These are my r2SCAN results from the unnamed code for 10 point defects in crystals that contain nickel, listing the change in volume per atom and maximum atomic spin moment of each.

\begin{tabular}{lrrrr}
\hline
crystal & crystal structure & defect & change in volume (\%) & max. spin moment of an atom (μB) \\
\hline
Ca2NiN2 & I4/mmm & O-doped, cell of 30 atoms & -0.709 & 1.1 \\
NiPt3 & Cu3Au type & Ru-doped, cell of 32 atoms & 0.662 & 1.6 \\
Ta2NiO6 & P4\_2/mnm & 12.5\% Cr & -0.107 & 2.6 \\
AlNi3 & Cu3Au type & Fe-doped, cell of 32 atoms & 0.607 & 3.0 \\
FeNi3 & Cu3Au type & Zn-doped, cell of 32 atoms & 0.113 & 3.2 \\
Rb4Ni3Pd3S8 & C2 & Cr-doped, cell of 36 atoms & 1.176 & 3.2 \\
Ni3Pt & Cu3Au type & Fe-doped, cell of 32 atoms & 0.323 & 3.3 \\
MnNi3 & Cu3Au type & Ti-doped, cell of 32 atoms & 0.387 & 3.7 \\
Fe3CoNi4Pd4 & Pmm2 & 16.7\% Mn & 0.540 & 3.7 \\
MnNi & CsCl type & Fe-doped, cell of 32 atoms & -0.321 & 3.9 \\
\hline
\end{tabular}

The change in volume per atom ranges from −0.709 % for O-doped Ca2NiN2 up to 1.176 % for Cr-doped Rb4Ni3Pd3S8. The change in volume per atom tells you little about the maximum atomic spin moment in this table. I don't see a consistent pattern.